Mean nearest-neighbour distance and density of crystals of space group Pm-3m

For 10 crystals of space group Pm-3m, this entry gives mean nearest-neighbour distance and density as obtained from AM05 calculations in VASP 6.6.1. Unlike the other columns, the mean atomic mass requires no calculation beyond the formula.

| crystal | mean nearest-neighbour distance (Å) | mean atomic mass (u) | density (g/cm³) |
|---|---|---|---|
| Pb4Se3S | 3.034 | 137.22 | 8.2 |
| Sn4Se3S | 2.955 | 92.98 | 6.0 |
| AlIn3Se4 | 2.870 | 85.92 | 6.0 |
| La3YN4 | 2.580 | 70.21 | 6.8 |
| Ge4Se3S | 2.760 | 69.94 | 5.5 |
| Pd3RuSi8 | 2.440 | 53.75 | 5.8 |
| Zr3HfO8 | 2.183 | 48.35 | 7.5 |
| Zr3SnO8 | 2.198 | 43.36 | 6.6 |
| Ca3MgF8 | 2.256 | 24.71 | 3.3 |
| SiB6 | 1.843 | 13.28 | 2.2 |

Crystals with a larger mean nearest-neighbour distance tend to have a higher mean atomic mass as well. Ca3MgF8 runs against this tendency: its mean nearest-neighbour distance of 2.256 Å is larger than that of Zr3HfO8 (2.183 Å), yet its mean atomic mass, 24.71 u, is lower than the 48.35 u of Zr3HfO8. Replacing one element by the next in its group raises the mean nearest-neighbour distance at each step: Ge4Se3S 2.760 Å, Sn4Se3S 2.955 Å, Pb4Se3S 3.034 Å.